### Computed formation energy, density of states near the Fermi level and mean nearest-neighbour distance for crystals of two elements

Here are 15 crystals of two elements, each with its formation energy, density of states near the Fermi level and mean nearest-neighbour distance. The numbers come from calculations with r2SCAN, run in VASP.

| crystal | formation energy (eV/atom) | DOS within 0.2 eV of the Fermi level (states/eV per atom) | mean nearest-neighbour distance (Å) |
|---|---|---|---|
| Cu7Ir (P-6m2) | 0.264 | 0.41 | 2.37 |
| AlP (NiAs type) | −0.437 | 0.12 | 2.52 |
| Al3Rh (P-6m2) | −0.410 | 0.44 | 2.61 |
| TiPt (P2_1/m) | −1.013 | 0.81 | 2.68 |
| Ti3Pd5 (P4/mmm) | −0.645 | 0.62 | 2.66 |
| Hf3As4 (C2/m) | −0.999 | 0.17 | 2.65 |
| Ni2Si (antifluorite) | −0.389 | 0.67 | 2.28 |
| Ac3Si (P6_3/mmc) | −0.094 | 0.90 | 3.40 |
| LiBi (CsCl type) | −0.396 | 0.33 | 3.11 |
| HfPt2 (I4/mmm) | −1.133 | 0.50 | 2.78 |
| ZrSi (Pnma) | −0.984 | 0.24 | 2.60 |
| TaNb3 (Fm-3m) | −0.001 | 1.41 | 2.86 |
| TlAs2 (P6/mmm) | 0.339 | 0.43 | 2.99 |
| Cd3P2 (P-3m1) | −0.040 | 0.11 | 2.68 |
| FeSe (rock salt) | −0.056 | 1.61 | 2.62 |

There is no clear link between the formation energy and the density of states near the Fermi level in these crystals. The formation energy barely separates TiPt (−1.013 eV/atom) from Hf3As4 (−0.999 eV/atom). The density of states near the Fermi level does, at 0.81 states/eV per atom and 0.17 states/eV per atom.